For each of 7 crystals that contain silicon, the table gives the band gap and elastic constant C12 as calculated with RPBE in SIESTA.

```
crystal             band gap (eV)  C12 (GPa)
SiO2 (P4_12_12)               5.6        7.4
SiGe2Sn (P-4m2)               0.0       17.9
SiGe (zinc blende)            0.8       43.7
MgSi3 (P-6m2)                 0.0       48.2
NiSi2 (fluorite)              0.0      115.7
SiC (zinc blende)             1.5      122.5
SiO2 (rutile)                 4.7      168.1
```

Sorting by elastic constant C12 does not bring the values of band gap into any recognizable order. The elastic constant C12 is highest for SiO2 (rutile) and lowest for SiO2 (P4_12_12), at 168.1 GPa and 7.4 GPa respectively.